The table below lists the defect formation energy, density of states near the Fermi level and maximum atomic spin moment of 8 nickel vacancies in crystals that contain palladium, as calculated with PBEsol in VASP.

```json
[
  {"crystal": "NiPd", "crystal structure": "WC type", "defect": "Ni vacancy, cell of 35 atoms", "defect formation energy (eV)": 1.095, "DOS within 0.4 eV of the Fermi level (states/eV per atom)": 1.6, "max. spin moment of an atom (μB)": 0.82},
  {"crystal": "CoNi9Pd2", "crystal structure": "P4/mmm", "defect": "Ni vacancy (site 2 of 4), cell of 47 atoms", "defect formation energy (eV)": 1.306, "DOS within 0.4 eV of the Fermi level (states/eV per atom)": 1.4, "max. spin moment of an atom (μB)": 1.79},
  {"crystal": "FeNi4Pd2Pt", "crystal structure": "Pmm2", "defect": "Ni vacancy (site 2 of 4), −0.5% biaxial strain in the (010) plane, cell of 31 atoms", "defect formation energy (eV)": 1.485, "DOS within 0.4 eV of the Fermi level (states/eV per atom)": 1.1, "max. spin moment of an atom (μB)": 2.95},
  {"crystal": "Ni2Pd", "crystal structure": "P-3m1", "defect": "Ni vacancy, cell of 26 atoms", "defect formation energy (eV)": 1.585, "DOS within 0.4 eV of the Fermi level (states/eV per atom)": 1.5, "max. spin moment of an atom (μB)": 0.78},
  {"crystal": "MnFe2Ni6Pd3", "crystal structure": "Pm", "defect": "Ni vacancy (next to 2 Fe, 2 Mn, 4 Ni and 4 Pd), cell of 23 atoms", "defect formation energy (eV)": 1.594, "DOS within 0.4 eV of the Fermi level (states/eV per atom)": 0.8, "max. spin moment of an atom (μB)": 3.58},
  {"crystal": "MnFeNi3Pd3", "crystal structure": "P-4m2", "defect": "Ni vacancy (next to 4 Fe, 4 Ni and 4 Pd), cell of 31 atoms", "defect formation energy (eV)": 1.743, "DOS within 0.4 eV of the Fermi level (states/eV per atom)": 0.8, "max. spin moment of an atom (μB)": 3.68},
  {"crystal": "CoNiPd", "crystal structure": "P3m1", "defect": "Ni vacancy, cell of 26 atoms", "defect formation energy (eV)": 1.779, "DOS within 0.4 eV of the Fermi level (states/eV per atom)": 1.2, "max. spin moment of an atom (μB)": 1.90},
  {"crystal": "Fe2CoNi4Pd", "crystal structure": "Pmmm", "defect": "Ni vacancy (site 1 of 3), cell of 31 atoms", "defect formation energy (eV)": 1.951, "DOS within 0.4 eV of the Fermi level (states/eV per atom)": 0.9, "max. spin moment of an atom (μB)": 2.89}
]
```

As a rule, though not always, the crystals whose maximum atomic spin moment is larger are those whose density of states near the Fermi level is lower. An exception is the Ni vacancy in NiPd: its maximum atomic spin moment is larger than that of the Ni vacancy in Ni2Pd (0.82 μB against 0.78 μB), yet its density of states near the Fermi level is higher (1.6 states/eV per atom against 1.5 states/eV per atom). No crystal in the table exceeds the Ni vacancy in MnFeNi3Pd3 in maximum atomic spin moment, which reaches 3.68 μB there, and none falls below the Ni vacancy in Ni2Pd, at 0.78 μB. The mean maximum atomic spin moment is 3.28 μB for the 4 crystals that contain iron and 1.32 μB for the rest of the table. Each defect is taken to be neutral, and its energy is calculated for atoms exchanged with the pure elements.